This brief covers 16 crystals that contain antimony. The band gap and density in the table come from my mBEEF calculations in VASP 6.6.1. The mean atomic mass is not a calculated result. It follows directly from the formula.

| crystal | structure | mean atomic mass (u) | band gap (eV) | density (g/cm³) |
|---|---|---|---|---|
| InSbF6 | R-3 | 43.8 | 3.752 | 4.3 |
| InAu6Sb | Pmm2 | 177.3 | 0.000 | 16.0 |
| PtSb2 | Pa-3 | 146.2 | 0.000 | 11.0 |
| Al2GaSb3 | I-4m2 | 81.5 | 1.065 | 4.6 |
| CdSiSb2 | I-42d | 96.0 | 0.546 | 5.3 |
| Al2In4Sb5P | P3m1 | 96.1 | 0.000 | 5.1 |
| Al2GaSbP2 | Imm2 | 51.2 | 1.241 | 3.7 |
| ZnGeSbP | I2_12_12_1 | 72.7 | 0.402 | 5.0 |
| MgSiSbAs | I2_12_12_1 | 62.3 | 1.276 | 3.9 |
| ZnGeSb2 | I-42d | 95.4 | 0.000 | 5.6 |
| Ga4Sb3P | P-43m | 84.4 | 0.238 | 5.3 |
| CdSiSbAs | I2_12_12_1 | 84.3 | 0.620 | 5.2 |
| NaLi2Sb | Heusler | 39.7 | 1.205 | 3.5 |
| GeSb2Te2Se2 | R-3m | 104.2 | 0.000 | 6.6 |
| ScPdSb | half-Heusler | 91.0 | 0.365 | 7.2 |
| ZnAlSbS | R3m | 61.5 | 0.532 | 4.1 |

On the whole, a larger band gap mostly comes with a lower mean atomic mass here. Compare Al2GaSb3 with ZnAlSbS: Al2GaSb3 has the larger band gap (1.065 eV versus 0.532 eV), but a mean atomic mass (81.5 u) that is higher than that of ZnAlSbS (61.5 u). I find another exception in CdSiSb2 and Ga4Sb3P: CdSiSb2 has the larger band gap of the two (0.546 eV versus 0.238 eV) and still shows a higher mean atomic mass (96.0 u versus 84.4 u).